### Crystals that contain nitrogen: formation energy, volume per atom and density

The numbers below are calculated, not measured: formation energy, volume per atom and density for 16 crystals that contain nitrogen, obtained with r2SCAN in VASP 6.6.1. Unlike the other columns, the mean atomic mass is simply worked out from the formula.

```json
[
  {"crystal": "B3PN2", "structure": "P3m1", "formation energy (eV/atom)": -0.594, "mean atomic mass (u)": 15.2, "volume per atom (Å³)": 7.74, "density (g/cm³)": 3.3},
  {"crystal": "Sc3AlB2N6", "structure": "Cm", "formation energy (eV/atom)": -1.258, "mean atomic mass (u)": 22.3, "volume per atom (Å³)": 10.69, "density (g/cm³)": 3.5},
  {"crystal": "Na3Sc3Ga2N6", "structure": "P-6", "formation energy (eV/atom)": -0.718, "mean atomic mass (u)": 30.5, "volume per atom (Å³)": 13.34, "density (g/cm³)": 3.8},
  {"crystal": "Sc3Ge2N3O4", "structure": "I-4m2", "formation energy (eV/atom)": -1.769, "mean atomic mass (u)": 32.2, "volume per atom (Å³)": 10.57, "density (g/cm³)": 5.1},
  {"crystal": "Y3Sc2AlN6", "structure": "P3m1", "formation energy (eV/atom)": -1.866, "mean atomic mass (u)": 39.0, "volume per atom (Å³)": 12.51, "density (g/cm³)": 5.2},
  {"crystal": "ZnGeN2", "structure": "Ima2", "formation energy (eV/atom)": 0.101, "mean atomic mass (u)": 41.5, "volume per atom (Å³)": 13.47, "density (g/cm³)": 5.1},
  {"crystal": "TiNbCN", "structure": "Cm", "formation energy (eV/atom)": -1.267, "mean atomic mass (u)": 41.7, "volume per atom (Å³)": 10.44, "density (g/cm³)": 6.6},
  {"crystal": "Zr5TiN6", "structure": "Pmmm", "formation energy (eV/atom)": -1.960, "mean atomic mass (u)": 49.0, "volume per atom (Å³)": 11.69, "density (g/cm³)": 7.0},
  {"crystal": "Zr6CN5", "structure": "P2/m", "formation energy (eV/atom)": -1.864, "mean atomic mass (u)": 52.4, "volume per atom (Å³)": 12.24, "density (g/cm³)": 7.1},
  {"crystal": "Y3InN4", "structure": "Pm-3m", "formation energy (eV/atom)": -1.484, "mean atomic mass (u)": 54.7, "volume per atom (Å³)": 14.27, "density (g/cm³)": 6.4},
  {"crystal": "Nb6Si2CN3", "structure": "Amm2", "formation energy (eV/atom)": -0.478, "mean atomic mass (u)": 55.6, "volume per atom (Å³)": 13.08, "density (g/cm³)": 7.1},
  {"crystal": "Ta2NbCr3N6", "structure": "P31m", "formation energy (eV/atom)": -0.750, "mean atomic mass (u)": 57.9, "volume per atom (Å³)": 11.93, "density (g/cm³)": 8.1},
  {"crystal": "HfTiSnN3", "structure": "P3m1", "formation energy (eV/atom)": -1.208, "mean atomic mass (u)": 64.5, "volume per atom (Å³)": 13.45, "density (g/cm³)": 8.0},
  {"crystal": "LuInN2", "structure": "P4/mmm", "formation energy (eV/atom)": -0.994, "mean atomic mass (u)": 79.5, "volume per atom (Å³)": 13.16, "density (g/cm³)": 10.0},
  {"crystal": "W2MoN3", "structure": "Amm2", "formation energy (eV/atom)": -0.267, "mean atomic mass (u)": 84.3, "volume per atom (Å³)": 10.21, "density (g/cm³)": 13.7},
  {"crystal": "Ta5MoN6", "structure": "P-6m2", "formation energy (eV/atom)": -1.181, "mean atomic mass (u)": 90.4, "volume per atom (Å³)": 10.71, "density (g/cm³)": 14.0}
]
```

Looking down the columns, crystals with a higher density usually also show a higher mean atomic mass. Compare Zr5TiN6 with Y3InN4. Although Zr5TiN6 has the higher density, 7.0 g/cm³ against 6.4 g/cm³, its mean atomic mass of 49.0 u is lower than that of Y3InN4, 54.7 u.

The lower density of Y3InN4 comes entirely from the room its atoms occupy. The volume per atom is 14.27 Å³, compared with 11.69 Å³ for Zr5TiN6, which outweighs the heavier atoms of Y3InN4. If you take the 4 entries that contain scandium, their density averages 4.4 g/cm³. For the others the average is 8.0 g/cm³.